Here are layer spacing, band gap, energy above the bulk and mean nearest-neighbour distance for 9 sheets that contain phosphorus. The calculations used r2SCAN+rVV10 and were carried out in VASP.

```
crystal,form,layer spacing (Å),band gap (eV),energy above the bulk (J/m²),mean nearest-neighbour distance (Å)
MoPI,4 layers,6.352,0.0,0.95,2.5599
FeCoPI,2 layers,5.412,0.0,0.62,2.2274
BP,2 layers,3.689,0.6,0.34,1.8470
MnPS3,2 layers,6.479,0.8,0.27,2.1425
PbPTe3,2 layers,7.150,1.2,0.25,2.5772
CrPS4,2 layers,6.179,1.3,0.30,2.0989
SnPS3,3 layers,6.435,1.7,0.25,2.2024
AgBiP2Se6,2 layers,6.760,1.8,0.28,2.3270
MgSnP2S6,2 layers,6.571,2.0,0.24,2.1764
```

A higher energy above the bulk tends to go with a smaller band gap. AgBiP2Se6 and PbPTe3 are one exception to this. The energy above the bulk of AgBiP2Se6 is higher (0.28 J/m² against 0.25 J/m²). Its band gap is larger (1.8 eV against 1.2 eV).